For 11 crystals of space group C2, the table gives the density and formation energy as calculated with SevenNet-l3i5. The calculations were run in SevenNet 0.13.0. The mean atomic mass in the table is not a result of the calculations. It follows directly from the formula.

```json
[
  {"crystal": "Zn2SnO3", "density (g/cm³)": 5.67, "mean atomic mass (u)": 49.6, "formation energy (eV/atom)": -1.223},
  {"crystal": "ZnCrSi", "density (g/cm³)": 6.09, "mean atomic mass (u)": 48.5, "formation energy (eV/atom)": -0.010},
  {"crystal": "Zr2HfTiS2O6", "density (g/cm³)": 4.57, "mean atomic mass (u)": 47.4, "formation energy (eV/atom)": -2.622},
  {"crystal": "TaNbAg2O6", "density (g/cm³)": 5.75, "mean atomic mass (u)": 58.6, "formation energy (eV/atom)": -1.871},
  {"crystal": "Si4Se7S", "density (g/cm³)": 3.58, "mean atomic mass (u)": 58.1, "formation energy (eV/atom)": -0.463},
  {"crystal": "SiGe4Sn", "density (g/cm³)": 5.32, "mean atomic mass (u)": 72.9, "formation energy (eV/atom)": 0.177},
  {"crystal": "HfSi3O8", "density (g/cm³)": 2.94, "mean atomic mass (u)": 32.6, "formation energy (eV/atom)": -2.910},
  {"crystal": "SiGe3O8", "density (g/cm³)": 3.32, "mean atomic mass (u)": 31.2, "formation energy (eV/atom)": -1.903},
  {"crystal": "Al3As2PO12", "density (g/cm³)": 2.93, "mean atomic mass (u)": 25.2, "formation energy (eV/atom)": -2.203},
  {"crystal": "K4ZrHfF12", "density (g/cm³)": 3.99, "mean atomic mass (u)": 36.3, "formation energy (eV/atom)": -3.463},
  {"crystal": "Zn4SiGe3As8", "density (g/cm³)": 4.90, "mean atomic mass (u)": 69.2, "formation energy (eV/atom)": -0.146}
]
```

The lowest density belongs to Al3As2PO12, at 2.93 g/cm³. The highest belongs to ZnCrSi, at 6.09 g/cm³. There is a general tendency for the mean atomic mass and the density to rise together, though not in every case. Zn4SiGe3As8 and ZnCrSi go against this. The mean atomic mass of Zn4SiGe3As8 is higher (69.2 u against 48.5 u), but its density is lower than that of ZnCrSi (4.90 g/cm³ against 6.09 g/cm³). Zn4SiGe3As8 is the less dense of the two even though its atoms are heavier, because they take up more room: a volume per atom of 23.427 Å³ against 13.224 Å³ for ZnCrSi. For the 3 crystals that contain zinc, the average density is 5.55 g/cm³. For all the others it is 4.05 g/cm³. TaNbAg2O6 and Si4Se7S are a useful pair here: almost the same mean atomic mass (58.6 u versus 58.1 u), but a clearly different density (5.75 g/cm³ versus 3.58 g/cm³).